# Worked example: mean nearest-neighbour distance and maximum zone-centre phonon frequency without LO shift of crystals that contain phosphorus

Here we look at 13 crystals that contain phosphorus. Their mean nearest-neighbour distance and maximum zone-centre phonon frequency without LO shift were calculated with MACE-MPA-0, using MACE 0.3.16, and are collected in the table. The mean atomic mass is not a result of the calculations. It follows directly from the chemical formula.

| crystal | structure | mean atomic mass (u) | mean nearest-neighbour distance (Å) | max. phonon at Γ, no LO shift (cm⁻¹) |
|---|---|---|---|---|
| Mn3Pt3SbP2 | P-6 | 103.8 | 2.479 | 330.66 |
| La4P2Se3 | P-6m2 | 94.9 | 2.969 | 209.37 |
| GaRu2P | P2_1 | 75.7 | 2.346 | 373.26 |
| InBSbP | R3m | 69.6 | 2.207 | 519.66 |
| GaPb3PO7 | P6_3mc | 69.5 | 1.825 | 1023.29 |
| ZrP | P6_3/mmc | 61.1 | 2.623 | 356.78 |
| RbCaInP2 | P-4m2 | 60.5 | 2.885 | 271.38 |
| Zn3AsP | Pmm2 | 60.4 | 2.501 | 264.79 |
| GaFe2P | P2_1 | 53.1 | 2.234 | 327.75 |
| InBP2 | P3m1 | 46.9 | 2.136 | 584.29 |
| Al4As3P | I-42m | 45.5 | 2.420 | 380.11 |
| Si3Ge3P8 | Pm | 39.3 | 2.272 | 483.06 |
| LiNbP3HO10 | C2 | 22.1 | 1.544 | 1272.19 |

Looking down the mean nearest-neighbour distance column, the largest value belongs to La4P2Se3 (2.969 Å) and the smallest to LiNbP3HO10 (1.544 Å). If we order the crystals by maximum zone-centre phonon frequency without LO shift, the mean nearest-neighbour distance mostly falls along the list. Check Al4As3P and GaFe2P for yourself. Al4As3P has the higher maximum zone-centre phonon frequency without LO shift (380.11 cm⁻¹, against 327.75 cm⁻¹ for GaFe2P), yet its mean nearest-neighbour distance (2.420 Å) is larger than that of GaFe2P (2.234 Å).